Computed formation energy, lattice parameter a and density for crystals of space group P-1 that contain tellurium

The following table gives formation energy, lattice parameter a and density for 10 crystals of space group P-1 that contain tellurium. The values were obtained with PBEsol, as implemented in VASP. The mean atomic mass is derived from the composition and does not depend on the calculations.

```
crystal,mean atomic mass (u),formation energy (eV/atom),a (Å),density (g/cm³)
Li4TeO5,23.5,-1.8546,5.1114,4.27
Na4TeO5,30.0,-1.6118,5.7063,4.03
TiGeTe4O12,45.7,-1.5479,5.3051,4.93
K4TeO5,36.4,-1.5327,6.3882,3.62
Ca4Zr3HfTe12,107.2,-1.0888,7.1556,5.98
Ca4ZrHf3Te12,115.9,-1.0697,7.1549,6.50
Cs2SiTe4,114.9,-0.5932,8.0488,4.50
Ag4TeO5,63.9,-0.4751,6.0201,7.67
Sn3TeSeS2,89.5,-0.3484,7.7942,5.46
Ge2Sb2Te5,114.1,-0.0617,7.3287,6.34
```

Of the crystals listed, Cs2SiTe4 has the largest lattice parameter a (8.0488 Å) and Li4TeO5 the smallest (5.1114 Å). Crystals with a higher mean atomic mass mostly have a larger lattice parameter a as well. Ca4ZrHf3Te12 does not follow this tendency: its mean atomic mass is higher than that of Sn3TeSeS2 (115.9 u compared with 89.5 u), yet its lattice parameter a is smaller (7.1549 Å compared with 7.7942 Å). The 5 crystals that contain oxygen have a mean lattice parameter a of 5.7062 Å. For the others, the mean is 7.4964 Å.